The table lists the density of states near the Fermi level and work function of 11 sheets that contain selenium, which we calculate with rev-vdW-DF2 in VASP 6.6.1. We take the crystal structures as relaxed with PBE+D3(BJ) and do not relax them again.

| crystal | form | DOS within 0.2 eV of the Fermi level (states/eV per atom) | work function (eV) |
|---|---|---|---|
| ReMoSe4 | single layer | 0.428 | 4.6 |
| TaSe2 | 3 layers | 0.511 | 5.0 |
| ZrMoTe2Se2 | single layer | 0.430 | 5.0 |
| HfTaSe4 | 2 layers | 0.374 | 5.0 |
| ZrTeSe | single layer | 0.267 | 5.1 |
| VSe2 | single layer | 0.657 | 5.2 |
| TaSnSe4 | single layer | 0.434 | 5.5 |
| TiSe2 | 3 layers | 0.297 | 5.5 |
| NbSe2 | single layer | 0.893 | 5.7 |
| TiSn2Se6 | single layer | 0.369 | 6.1 |
| NbWSeS3 | 2 layers | 0.565 | 6.1 |

The largest value of the density of states near the Fermi level belongs to NbSe2 (0.893 states/eV per atom) and the smallest to ZrTeSe (0.267 states/eV per atom). Comparing the density of states near the Fermi level with the work function, we see no consistent pattern. The density of states near the Fermi level barely separates HfTaSe4 (0.374 states/eV per atom) from TiSn2Se6 (0.369 states/eV per atom), while the work function does: 5.0 eV against 6.1 eV.